### Formation energy, band gap on the k-point mesh and maximum atomic spin moment of crystals of space group Pm

This entry collects formation energy, band gap on the k-point mesh and maximum atomic spin moment of 10 crystals of space group Pm. We calculated everything with PBE+U, using VASP 6.6.1. Gaps under 0.1 eV are given as zero.

```json
[
  {"crystal": "V3MnAg2O10", "formation energy (eV/atom)": -1.83, "gap on the k-point mesh (eV)": 0.0, "max. spin moment of an atom (μB)": 3.75},
  {"crystal": "NaLiCr3O7", "formation energy (eV/atom)": -2.00, "gap on the k-point mesh (eV)": 0.0, "max. spin moment of an atom (μB)": 2.84},
  {"crystal": "VMn3P4O16", "formation energy (eV/atom)": -2.50, "gap on the k-point mesh (eV)": 0.2, "max. spin moment of an atom (μB)": 4.56},
  {"crystal": "Na3LiMn8O16", "formation energy (eV/atom)": -1.99, "gap on the k-point mesh (eV)": 0.5, "max. spin moment of an atom (μB)": 3.86},
  {"crystal": "Li2V3MnO10", "formation energy (eV/atom)": -2.22, "gap on the k-point mesh (eV)": 0.6, "max. spin moment of an atom (μB)": 2.98},
  {"crystal": "V8MnHg3O16", "formation energy (eV/atom)": -2.09, "gap on the k-point mesh (eV)": 0.8, "max. spin moment of an atom (μB)": 4.58},
  {"crystal": "Li2V3CoO10", "formation energy (eV/atom)": -2.15, "gap on the k-point mesh (eV)": 1.0, "max. spin moment of an atom (μB)": 2.94},
  {"crystal": "Hf4Ni3PbO12", "formation energy (eV/atom)": -2.79, "gap on the k-point mesh (eV)": 2.7, "max. spin moment of an atom (μB)": 1.80},
  {"crystal": "CsLi3Fe4F12", "formation energy (eV/atom)": -2.73, "gap on the k-point mesh (eV)": 3.6, "max. spin moment of an atom (μB)": 3.78},
  {"crystal": "KNa3Mn4F12", "formation energy (eV/atom)": -2.99, "gap on the k-point mesh (eV)": 3.8, "max. spin moment of an atom (μB)": 4.66}
]
```

In most cases the crystal with the larger band gap on the k-point mesh has the lower formation energy. Not every pair follows it. For V8MnHg3O16 the band gap on the k-point mesh is 0.8 eV and for VMn3P4O16 it is 0.2 eV, but the formation energy of V8MnHg3O16 (-2.09 eV/atom) is higher than that of VMn3P4O16 (-2.50 eV/atom). The formation energy of V3MnAg2O10 is highest in the table at -1.83 eV/atom, while that of KNa3Mn4F12 is lowest at -2.99 eV/atom.